**Pair interaction energy and density of states near the Fermi level of point defects in crystals that contain titanium**

Calculations with r2SCAN in the unnamed plane-wave code give the pair interaction energy and density of states near the Fermi level of the 7 point defects in crystals that contain titanium listed in the table below.

| crystal | crystal structure | defect | pair interaction energy, negative for attraction (eV) | DOS within 0.4 eV of the Fermi level (states/eV per atom) |
|---|---|---|---|---|
| Ti3Se4 | P6_3/m | middle pair of Mo dopants, cell of 28 atoms | −0.050 | 0.55 |
| ZrTi4N5 | C2/m | far pair of Mo dopants, cell of 30 atoms | −0.003 | 0.38 |
| TiCo | CsCl type | middle pair of Fe dopants, cell of 32 atoms | 0.010 | 0.57 |
| TiAl | P4/mmm | middle pair of Ge dopants, cell of 32 atoms | 0.048 | 0.74 |
| Ti | P6/mmm | far pair of Sn dopants, cell of 36 atoms | 0.082 | 1.03 |
| TiPt3Si4 | Pm | middle pair of Ge dopants, cell of 32 atoms | 0.093 | 0.44 |
| TiAl2 | I4_1/amd | close pair of Ge dopants, cell of 24 atoms | 0.215 | 0.48 |

The highest pair interaction energy in the table belongs to TiAl2 (close pair of Ge dopants) (0.215 eV), the lowest to Ti3Se4 (middle pair of Mo dopants) (−0.050 eV). In this set of crystals, knowing the density of states near the Fermi level tells us little about the pair interaction energy. The two show no clear connection.